## Overview of basal-plane Drude plasma energy and bulk modulus for crystals of space group P6_3mc that contain germanium

Here we collect 8 crystals of space group P6_3mc that contain germanium and their basal-plane Drude plasma energy and bulk modulus. Every value was calculated with PBEsol, using the unnamed code.

| crystal | basal-plane Drude plasma energy (eV) | bulk modulus (GPa) |
|---|---|---|
| TaNiGe | 1.5 | 188 |
| LiZnGe | 5.1 | 58 |
| LaCdGe | 3.5 | 68 |
| ZrNiGe | 2.1 | 157 |
| LuCdGe | 4.2 | 77 |
| NbNiGe | 1.5 | 184 |
| LuPdGe | 4.4 | 117 |
| HfNiGe | 2.2 | 162 |

TaNiGe comes out with the highest bulk modulus, at 188 GPa, while LiZnGe has the lowest bulk modulus, at 58 GPa. On the whole, the basal-plane Drude plasma energy and the bulk modulus move in opposite directions: a higher basal-plane Drude plasma energy tends to come with a lower bulk modulus. The trend breaks for LuPdGe and LaCdGe. LuPdGe has a basal-plane Drude plasma energy of 4.4 eV and LaCdGe one of 3.5 eV, yet the bulk modulus is 117 GPa for LuPdGe and 68 GPa for LaCdGe, so higher for LuPdGe. The 4 crystals that contain nickel have a mean bulk modulus of 173 GPa, the others one of 80 GPa.